## The minimum optical phonon frequency, density, mean nearest-neighbour distance and maximum zone-centre phonon frequency without LO shift of crystals that contain nickel from calculation

This table covers 14 crystals that contain nickel. For each of them it gives the minimum optical phonon frequency, density, mean nearest-neighbour distance and maximum zone-centre phonon frequency without LO shift. The values come from PET-OMat-S calculations run in UPET 0.3.1.

| crystal | structure | min. optical phonon at Γ (cm⁻¹) | density (g/cm³) | mean nearest-neighbour distance (Å) | max. phonon at Γ, no LO shift (cm⁻¹) |
|---|---|---|---|---|---|
| MgNiO2 | R-3m | 225.7 | 5.03 | 2.114 | 542.07 |
| Al5Fe2Ni3 | C2/m | 131.1 | 5.91 | 2.458 | 369.48 |
| Co2NiPt | P4/mmm | 129.5 | 12.66 | 2.560 | 234.66 |
| Al3Ni2Ru | P4/mmm | 128.5 | 6.58 | 2.527 | 369.32 |
| NiIrRu2 | P-6m2 | 122.5 | 14.05 | 2.599 | 249.32 |
| FeCoNi5Pt | P4/mmm | 116.3 | 10.81 | 2.505 | 262.74 |
| Ni4N | P-43m | 105.7 | 7.72 | 1.743 | 679.24 |
| Mn3Co3Ni2N2 | P4mm | 98.3 | 7.52 | 2.023 | 668.61 |
| Ni3Pd5 | Cmm2 | 86.7 | 10.68 | 2.613 | 243.34 |
| Ni9PdPt2 | P4/mmm | 79.8 | 11.75 | 2.572 | 258.85 |
| TiNiGePb | Pmn2_1 | 53.5 | 8.59 | 2.626 | 282.07 |
| CoNi4AgSn2 | R3m | 46.4 | 9.46 | 2.548 | 214.09 |
| Co5Ni4Ag | P3m1 | 38.5 | 9.14 | 2.464 | 287.77 |
| La2TiNiO6 | P4/mmm | -102.7 | 6.55 | 2.085 | 703.29 |

The densities and the minimum optical phonon frequencies of these crystals appear unrelated. Negative entries in the phonon table stand for imaginary frequencies. An imaginary frequency means that the structure is not stable in this form.